## Point defects in crystals that contain phosphorus: computed change in volume per atom and distance to the site's neighbours

This table holds 13 point defects in crystals that contain phosphorus. Its columns give the change in volume per atom and distance to the site's neighbours. All values came from r2SCAN calculations in VASP.

```
crystal    crystal structure                      defect  change in volume (%)  mean distance to neighbours (Å)
Al6AsP5                   Cm   S-doped, cell of 36 atoms                  −0.5                             2.44
CdP2                  I4_122  Si-doped, cell of 24 atoms                   0.6                             2.26
In5AsP4                  R3m   S-doped, cell of 30 atoms                   1.1                             2.66
GaIn2AsP2               P3m1                    12.5% Te                   3.9                             2.80
In3AsPN                 P3m1                    5.56% Sn                   0.6                             2.53
CdHgPI                  Pmm2                      25% Al                  −1.5                             2.37
In2AsP                   R3m                    6.25% Si                  −1.0                             2.43
AlGa4InP6               P3m1  Fe-doped, cell of 36 atoms                   0.1                             2.34
In4SbAsP2                R3m                      25% Sn                   2.4                             2.68
Mg3P2                  Pn-3m                      25% Se                   2.7                             2.80
MoP                  WC type   W-doped, cell of 36 atoms                   0.0                             2.45
SrRuP2O8                C2/m                     12.5% N                   0.9                             1.67
GaIn3P4                 Amm2                    6.25% Se                   1.8                             2.69
```

Distance to the site's neighbours and change in volume per atom tended to rise together. A larger distance to the site's neighbours usually came with a larger change in volume per atom. Compare S-doped Al6AsP5 with SrRuP2O8 with 12.5% N. The distance to the site's neighbours of S-doped Al6AsP5 was 2.44 Å, that of SrRuP2O8 with 12.5% N was 1.67 Å. The change in volume per atom came to −0.5 % and 0.9 %. So the change in volume per atom of S-doped Al6AsP5 was smaller, against the tendency. In2AsP with 6.25% Si was another exception. Its distance to the site's neighbours was larger than that of Si-doped CdP2 (2.43 Å against 2.26 Å). Yet its change in volume per atom was smaller than that of Si-doped CdP2 (−1.0 % against 0.6 %). The mean change in volume per atom was 1.9 % for the 3 crystals that contain gallium. It was 0.5 % for all other crystals.